The table below lists the band gap, electron affinity and surface energy of 13 films with (10-10) faces that contain nitrogen, all calculated with PBE in Quantum ESPRESSO.

```
crystal	crystal structure	film	band gap (eV)	electron affinity (eV)	surface energy (J/m²)
BN(10-10)	wurtzite	8.8 Å	3.8	2.6	1.95
Al5GaN6(10-10)	P31m	14.1 Å	2.9	2.9	2.19
AlN(10-10)	wurtzite	13.6 Å	2.7	3.0	2.12
ScAl2Ga3N6(10-10)	P31m	14.6 Å	2.2	3.7	1.87
Al2GaB3P3N3(10-10)	P31m	14.3 Å	1.3	3.6	1.23
Sc2AlN3(10-10)	P-3m1	10.8 Å	1.0	3.0	2.89
Sc2GaN3(10-10)	P-3m1	8.2 Å	0.8	3.4	2.55
Al3GaIn2N6(10-10)	P31m	4.9 Å	0.7	4.2	1.65
Zn3Si2GeN6(10-10)	P31m	9.4 Å	0.7	4.4	1.03
InN(10-10)	wurtzite	6.2 Å	0.6	4.6	1.10
ScInN2(10-10)	R-3m	3.8 Å	0.4	4.0	1.53
Sc2InN3(10-10)	P-3m1	11.3 Å	0.3	3.4	2.61
ScAlN2(10-10)	R-3m	4.4 Å	0.2	3.3	2.53
```

Looking at the electron affinity, the largest value belongs to InN(10-10) (4.6 eV) and the smallest to BN(10-10) (2.6 eV). On the whole, the electron affinity falls as the surface energy rises. Sc2InN3(10-10) and BN(10-10) run against this pattern. Sc2InN3(10-10) has the higher surface energy (2.61 J/m² vs. 1.95 J/m²), and still its electron affinity, 3.4 eV, is larger than the 2.6 eV found for BN(10-10). The mean electron affinity is 4.0 eV among the 4 entries that contain indium and 3.3 eV among those that do not.